Calculated distance to the site's neighbours, change in volume per atom and gap between filled and empty levels for selenium-doped crystals

We ran PBE+D3(BJ) calculations in Quantum ESPRESSO for 6 selenium-doped crystals, and the table shows the resulting distance to the site's neighbours, change in volume per atom and gap between filled and empty levels.

```
crystal    crystal structure                      defect  mean distance to neighbours (Å)  change in volume (%)  gap between filled and empty levels (eV)
CuBiSCl2                Cmcm  Se-doped, cell of 30 atoms                           2.3971                   1.3                                       0.7
BiSI                    Pnma  Se-doped, cell of 24 atoms                           2.8150                   1.0                                       1.6
Ca2H2BrCl               P4mm  Se-doped, cell of 24 atoms                           2.9134                   0.7                                       0.0
BiSb3Te5S                R3m  Se-doped, cell of 40 atoms                           2.8339                  −0.7                                       0.3
BiI                     C2/m  Se-doped, cell of 24 atoms                           2.7546                  −2.5                                       0.0
SiPCl                     Cc  Se-doped, cell of 30 atoms                           2.2768                  −3.0                                       0.0
```

Grouping the rows helps here: the crystals that contain sulfur, 3 in all, have a mean gap between filled and empty levels of 0.9 eV, and the others have a mean of 0.0 eV. Crystals with a larger change in volume per atom tend to have a larger gap between filled and empty levels as well, though not in every case. The trend does not hold for Se-doped CuBiSCl2 and Se-doped BiSI. Se-doped CuBiSCl2 has a larger change in volume per atom than Se-doped BiSI (1.3 % and 1.0 %). Its gap between filled and empty levels of 0.7 eV is still smaller than the 1.6 eV of Se-doped BiSI.